# Results for films with (100) faces: electron affinity, minimum direct gap and ionisation energy

The table lists electron affinity, minimum direct gap and ionisation energy for 19 films with (100) faces. All values were calculated with PBEsol in GPAW. The crystal structures used here were relaxed beforehand with PBE.

| crystal | crystal structure | film | electron affinity (eV) | minimum direct gap (eV) | ionisation energy (eV) |
|---|---|---|---|---|---|
| GaIn4As5(100) | Imm2 | 4.3 Å | 3.55 | 1.632 | 5.098 |
| SnPbSe2(100) | P4/nmm | 8.7 Å | 3.57 | 0.850 | 4.378 |
| LaLuS3(100) | P2_1/m | 20.6 Å | 3.69 | 1.950 | 5.595 |
| Pb3SeS2(100) | C2/m | 19.3 Å | 3.97 | 0.409 | 4.366 |
| Na3PSe4(100) | P-42_1c | 11.1 Å | 3.98 | 1.442 | 5.420 |
| ZrO2(100) | – | 7 Å, O at the surface | 4.02 | 3.565 | 7.452 |
| SiO2(100) | – | 8 Å, O at the surface | 4.04 | 4.437 | 8.475 |
| In3SbAsP(100) | Imm2 | 8.9 Å | 4.04 | 0.604 | 4.645 |
| AlGa2SbP2(100) | I-4m2 | 8.1 Å | 4.17 | 0.792 | 4.784 |
| Ga6AsP5(100) | C2 | 17.6 Å | 4.26 | 0.981 | 5.243 |
| Si2GeC(100) | Pmn2_1 | 8.6 Å | 4.38 | 0.738 | 4.737 |
| LiAg3Cl4(100) | C2/m | 19.1 Å | 4.58 | 1.448 | 6.027 |
| ZrGeO4(100) | I-4m2 | 3.9 Å | 4.61 | 3.285 | 7.748 |
| Ga2SbP(100) | Pmn2_1 | 6.2 Å | 4.63 | 0.936 | 5.266 |
| GaInN2(100) | Pmn2_1 | 8.5 Å | 4.79 | 0.724 | 5.518 |
| Ga2O3(100) | C2/m | 6.1 Å | 5.13 | 1.998 | 7.111 |
| TiO2(100) | P4_2/mnm | 13.9 Å | 5.42 | 2.184 | 7.605 |
| SnSiO4(100) | P2_1 | 9.3 Å | 5.69 | 2.483 | 8.148 |
| TiSnO4(100) | Cmmm | 10.0 Å | 6.73 | 0.835 | 7.545 |

At 4.437 eV, the minimum direct gap of SiO2(100) is the largest here. The minimum direct gap of Pb3SeS2(100), 0.409 eV, is the smallest. Crystals with a larger minimum direct gap mostly have a higher ionisation energy too. This does not hold for GaIn4As5(100) and TiSnO4(100). GaIn4As5(100) has the larger minimum direct gap of the two, 1.632 eV against 0.835 eV. Its ionisation energy of 5.098 eV is lower than the 7.545 eV of TiSnO4(100). The table can be split by whether the crystals contain oxygen. The 7 that do have a mean minimum direct gap of 2.684 eV. The others have a mean of 1.042 eV. Compare SnPbSe2(100) and TiSnO4(100). Their minimum direct gap is almost equal (0.850 eV and 0.835 eV), but their ionisation energy is not (4.378 eV and 7.545 eV).